Computed density and shear modulus of selected crystals of space group Pm that contain silicon

For 6 crystals of space group Pm that contain silicon, the density and shear modulus were calculated with SevenNet-0 using SevenNet. The results are given in the table.

| crystal | density (g/cm³) | shear modulus (GPa) |
|---|---|---|
| HfCo2Si4Ge | 6.69 | 35.4 |
| Hf2TiVSi4 | 7.46 | 56.9 |
| Hf2TiNbSi4 | 7.77 | 61.9 |
| CoPdSi | 8.38 | 42.7 |
| Hf2TiTaSi4 | 8.95 | 61.8 |
| NiPt3Si4 | 10.75 | 34.6 |

In this set of crystals, the shear modulus does not follow the density in any clear way. Of the crystals in the table, NiPt3Si4 has the highest density (10.75 g/cm³) and HfCo2Si4Ge the lowest density (6.69 g/cm³). In the series Hf2TiVSi4 7.46 g/cm³, Hf2TiNbSi4 7.77 g/cm³, Hf2TiTaSi4 8.95 g/cm³, one element is replaced by the next member down its group, and the density increases at each step.